### Results for films with (110) faces (ionisation energy, electron affinity and minimum direct gap)

Here are 15 films with (110) faces. For each I give the ionisation energy, electron affinity and minimum direct gap as I calculated them at the PBE level with GPAW 26.7.0. The atomic positions and cells were taken from a prior LDA relaxation.

| crystal | crystal structure | film | ionisation energy (eV) | electron affinity (eV) | minimum direct gap (eV) |
|---|---|---|---|---|---|
| Sn(110) | diamond | 11.8 Å, H-capped | 4.44 | 3.97 | 0.498 |
| CdO(110) | zinc blende | 7.1 Å | 5.66 | 5.06 | 0.601 |
| CsAg2Cl3(110) | – | 8 Å, Ag at the surface | 6.92 | 6.23 | 0.762 |
| ZnSnSb2(110) | I-42d | 4.4 Å | 4.73 | 4.25 | 0.855 |
| ZrSnS4(110) | Imma | 5.1 Å | 5.96 | 4.97 | 1.054 |
| In3AsP2(110) | – | 12 Å, As at the surface | 4.91 | 3.85 | 1.063 |
| ScAlN2(110) | P4/mmm | 8.5 Å | 3.52 | 2.18 | 1.332 |
| ZnSnP2(110) | I-42d | 3.9 Å | 5.29 | 4.12 | 1.504 |
| CsTl2Cl3(110) | – | 8 Å, Tl at the surface | 6.04 | 3.70 | 2.793 |
| MgO(110) | zinc blende | 6.4 Å | 5.55 | 2.56 | 3.236 |
| CsRb2Cl3(110) | – | 8 Å, Rb at the surface | 5.60 | 1.30 | 4.298 |
| CsCl(110) | CsCl type | 8.4 Å | 5.40 | 0.96 | 4.443 |
| GaPO4(110) | C222_1 | 4.8 Å | 8.10 | 3.50 | 4.665 |
| SiO2(110) | C222_1 | 4.3 Å | 8.33 | 2.72 | 5.618 |
| CaF2(110) | fluorite | 20.7 Å | 6.65 | 0.92 | 5.730 |

The spread in minimum direct gap is set by CaF2(110), at 5.730 eV, and Sn(110), at 0.498 eV. There is a loose tendency for crystals with a larger minimum direct gap to have a smaller electron affinity.

One case that goes against this is ZrSnS4(110) and Sn(110): ZrSnS4(110) has the larger minimum direct gap of the two (1.054 eV against 0.498 eV), yet its electron affinity of 4.97 eV is larger than the 3.97 eV of Sn(110). I see this again for GaPO4(110) against ScAlN2(110). The values of 4.665 eV and 1.332 eV make GaPO4(110) the one with the larger minimum direct gap, whereas its electron affinity, at 3.50 eV, is larger than the value for ScAlN2(110), 2.18 eV. For the 4 crystals that contain tin I get a mean minimum direct gap of 0.978 eV, against 3.140 eV for all the others.